### Effective electron mass, formation energy and band gap of crystals of 5 elements from calculation

The effective electron mass, formation energy and band gap in this table belong to 10 crystals of 5 elements and result from calculations with PBEsol in VASP. The column with the mean atomic mass follows from the formula and does not depend on the calculations.

\begin{tabular}{lrrrrr}
\hline
crystal & structure & electron mass (mₑ) & mean atomic mass (u) & formation energy (eV/atom) & band gap (eV) \\
\hline
Na6Se2ClO8F & Fm-3m & 0.557 & 26.57 & -1.6174 & 3.809 \\
ScTaSiGeO8 & I-4m2 & 1.815 & 37.88 & -2.7554 & 3.805 \\
HfSi2Ge2Sn3O16 & P1 & 0.581 & 41.33 & -2.0609 & 2.970 \\
CsCaHfNbO6 & F-43m & 0.501 & 54.04 & -2.8967 & 2.423 \\
YAl2Ga2InN6 & C2 & 0.225 & 40.10 & -0.8816 & 1.435 \\
Zn2Cd2GeSn3O12 & R3 & 0.178 & 48.82 & -1.5597 & 1.275 \\
CsKInAgCl6 & P4\_2/mmc & 0.261 & 60.74 & -1.3983 & 0.762 \\
Al2GaIn3As4P2 & P1 & 0.059 & 69.15 & -0.3032 & 0.663 \\
K2SnPbIBr5 & Pmmm & 0.133 & 93.05 & -1.2177 & 0.570 \\
KCrSbAsS7 & P1 & 0.645 & 46.56 & -0.3693 & 0.413 \\
\hline
\end{tabular}

You can see a tendency for the formation energy to be lower where the band gap is larger. Na6Se2ClO8F does not fit this tendency: its band gap is larger than that of CsCaHfNbO6 (3.809 eV against 2.423 eV), yet its formation energy is higher, −1.6174 eV/atom against −2.8967 eV/atom. The trend also fails for YAl2Ga2InN6 and CsKInAgCl6. Here YAl2Ga2InN6 reaches a larger band gap than CsKInAgCl6 does (1.435 eV and 0.762 eV), while the formation energy of YAl2Ga2InN6 is higher than that of CsKInAgCl6 (−0.8816 eV/atom and −1.3983 eV/atom). Split the table into the 5 crystals that contain oxygen and the rest. The mean formation energy is −2.1780 eV/atom in the first group and −0.8340 eV/atom in the second.